**Films that contain aluminium: electron affinity, ionisation energy and minimum direct gap**

Here are 8 films that contain aluminium. For each I give the electron affinity, ionisation energy and minimum direct gap as I calculated them at the r2SCAN+D4 level with VASP. All structures had been relaxed with r2SCAN first, and I used them as they were.

```
crystal	crystal structure	film	electron affinity (eV)	ionisation energy (eV)	minimum direct gap (eV)
Al5GaN6(10-10)	P31m	14.1 Å	2.52	6.017	3.494
Al5As3P2(100)	I-4m2	4.0 Å	3.53	5.907	2.510
AlGaInN3(100)	P2_1	9.8 Å	3.83	5.540	1.706
AlGa2P3(100)	C2	17.3 Å	4.22	5.667	1.442
Al2InSb3(100)	I-4m2	8.9 Å	3.98	4.966	1.282
AlGa2As3(010)	Imm2	6.0 Å	4.93	5.501	1.001
AlIn2SbP2(010)	Imm2	10.7 Å	4.14	4.808	0.935
Al2GaBi3(010)	Imm2	20.2 Å	4.12	4.348	0.229
```

The spread in electron affinity is set by AlGa2As3(010), at 4.93 eV, and Al5GaN6(10-10), at 2.52 eV. Where the minimum direct gap is larger, the electron affinity is mostly smaller. AlGa2P3(100) and Al2GaBi3(010) don't fit the trend. Although AlGa2P3(100) has the larger minimum direct gap (1.442 eV versus 0.229 eV), its electron affinity is larger: 4.22 eV against 4.12 eV.